## Crystals that contain magnesium: effective electron mass and minimum direct gap

Below you'll find effective electron mass and minimum direct gap of 12 crystals that contain magnesium, as calculated with r2SCAN in GPAW. Mean atomic mass in the table comes from the formula, not from the calculations.

```
crystal,structure,electron mass (mₑ),minimum direct gap (eV),mean atomic mass (u)
MgHgSe2,P6_3mc,0.088,0.734,95.71
Mg4HgTe5,I-4,0.216,2.235,93.58
SrMgTe2,P4/mmm,0.220,1.044,91.78
MgZn2CdO4,Amm2,0.231,1.142,41.43
Mg3ZnSeS3,Pm,0.235,3.255,39.18
MgGe2TeO6,Fm-3m,0.339,2.499,39.32
Mg4ZnO5,C2/m,0.357,4.818,24.26
Mg2GeO4,P-3m1,0.401,4.301,26.46
MgSiO3,R3c,0.439,6.608,20.08
MgAg2HgAs2S6,P1,0.519,1.884,65.24
Mg2TiSiO6,Cm,1.749,4.232,22.06
MgTi2ZnO6,C2/c,2.518,4.101,28.14
```

- Crystals with a higher mean atomic mass mostly have a smaller effective electron mass, though not in every case.
- Against the tendency, MgAg2HgAs2S6 and Mg3ZnSeS3 stand the other way round in effective electron mass: MgAg2HgAs2S6 has the higher mean atomic mass (65.24 u vs. 39.18 u), but an effective electron mass of 0.519 mₑ, which is larger than 0.235 mₑ.
- The same thing happens with MgTi2ZnO6 and MgSiO3. Although MgTi2ZnO6 has a higher mean atomic mass (28.14 u vs. 20.08 u), its effective electron mass is larger, with 2.518 mₑ for MgTi2ZnO6 against 0.439 mₑ for MgSiO3.
- Of all entries, MgTi2ZnO6 shows the largest effective electron mass, 2.518 mₑ, and MgHgSe2 the smallest, 0.088 mₑ.